## Table of work function and density of states near the Fermi level for films that contain antimony

For this exercise we computed the work function and density of states near the Fermi level of 8 films that contain antimony with PBE, using CP2K, and collected the results in the following table. Before these calculations, all structures were relaxed with a different method, PBEsol.

```
crystal           crystal structure    film  work function (eV)  DOS within 0.2 eV of the Fermi level (states/eV per atom)
LaRu3SiSb(11-20)              P-6m2   8.6 Å                 4.0                                                      1.068
Mn2Sb(100)                   P4/nmm   7.7 Å                 4.0                                                      0.910
CoNiSbAs(11-20)                P3m1   5.6 Å                 4.6                                                      0.647
InNi2Sb(100)                 Pmn2_1   5.7 Å                 4.5                                                      0.614
SnSb(110)                 rock salt   8.6 Å                 4.7                                                      0.586
La2BiSb(11-20)                 R-3m   6.9 Å                 3.5                                                      0.517
CaSb2(100)                     Cmcm  11.4 Å                 3.7                                                      0.457
CrPtSb2(10-10)                P-3m1  14.3 Å                 4.6                                                      0.456
```

As for the work function, the two ends of the range are marked by SnSb(110) with 4.7 eV and by La2BiSb(11-20) with 3.5 eV. For this set of crystals, the work function neither rises nor falls in any recognisable way with the density of states near the Fermi level. CaSb2(100) and CrPtSb2(10-10) have nearly equal densities of states near the Fermi level, 0.457 states/eV per atom and 0.456 states/eV per atom, yet quite different work functions, 3.7 eV and 4.6 eV.